The table lists the surface energy and mean nearest-neighbour distance of 14 films that contain antimony, calculated with MACE-MPA-0 in MACE.

| crystal | crystal structure | film | surface energy (J/m²) | mean nearest-neighbour distance (Å) |
|---|---|---|---|---|
| GaBSb2(11-20) | R3m | 4.1 Å | 0.35 | 2.32 |
| Cu3SbSe4(100) | I-42m | 11.5 Å | 0.47 | 2.43 |
| NiSbSe(001) | P2_13 | 12.1 Å | 0.50 | 2.46 |
| HfNi2Sb(10-10) | P6_3/mmc | 10.8 Å | 1.87 | 2.51 |
| GaInSbAs(11-20) | P3m1 | 8.7 Å | 0.40 | 2.56 |
| GaIn2Sb2As(010) | Cm | 9.0 Å | 0.40 | 2.61 |
| Al3In2Sb5(11-20) | R3m | 6.8 Å | 0.43 | 2.70 |
| GaIn2Sb3(100) | I-4m2 | 4.6 Å | 0.34 | 2.75 |
| AlIn2Sb3(100) | I-4m2 | 6.8 Å | 0.43 | 2.75 |
| LaPd2Sb2(100) | P4/nmm | 7.0 Å | 0.75 | 2.78 |
| TiSb2(101) | I4/mcm | 6.6 Å | 0.77 | 2.78 |
| In3Sb2As(10-10) | P-3m1 | 7.1 Å | 0.29 | 2.85 |
| InSb(100) | I-4m2 | 17.4 Å | 0.27 | 3.03 |
| LaSb(110) | rock salt | 4.6 Å | 0.80 | 3.09 |

Across the table the mean nearest-neighbour distance ranges from 2.32 Å for GaBSb2(11-20) to 3.09 Å for LaSb(110). The surface energy varies without a clear pattern when the crystals are ordered by mean nearest-neighbour distance.